This report covers 8 crystals of space group P2 that contain oxygen. Their volume per atom and lattice parameter b were obtained from PET-OMAD-S calculations carried out with UPET.

<table>
<tr><th>crystal</th><th>volume per atom (Å³)</th><th>b (Å)</th></tr>
<tr><td>AlSiGeO6</td><td>16.007</td><td>5.921</td></tr>
<tr><td>HfSn3O8</td><td>11.967</td><td>5.721</td></tr>
<tr><td>CdCuW2O8</td><td>11.691</td><td>5.872</td></tr>
<tr><td>HfSi2SnO8</td><td>10.970</td><td>5.355</td></tr>
<tr><td>HfTi3O8</td><td>10.591</td><td>5.534</td></tr>
<tr><td>LiAlW2O8</td><td>10.256</td><td>5.591</td></tr>
<tr><td>TaNbAl2O8</td><td>10.047</td><td>5.451</td></tr>
<tr><td>SiGe3O8</td><td>8.831</td><td>5.270</td></tr>
</table>

In the volume per atom column the two ends are AlSiGeO6 and SiGe3O8: AlSiGeO6 has the largest volume per atom with 16.007 Å³, and SiGe3O8 the smallest volume per atom with 8.831 Å³. If you compare two crystals from the table, the one with the larger lattice parameter b usually also has the larger volume per atom. Compare LiAlW2O8 with HfSi2SnO8. Although LiAlW2O8 has a larger lattice parameter b (5.591 Å versus 5.355 Å), its volume per atom is smaller (10.256 Å³ versus 10.970 Å³).

Not all of these crystals need be possible to make. Calculations like these cannot settle that, and some of the structures exist only on paper.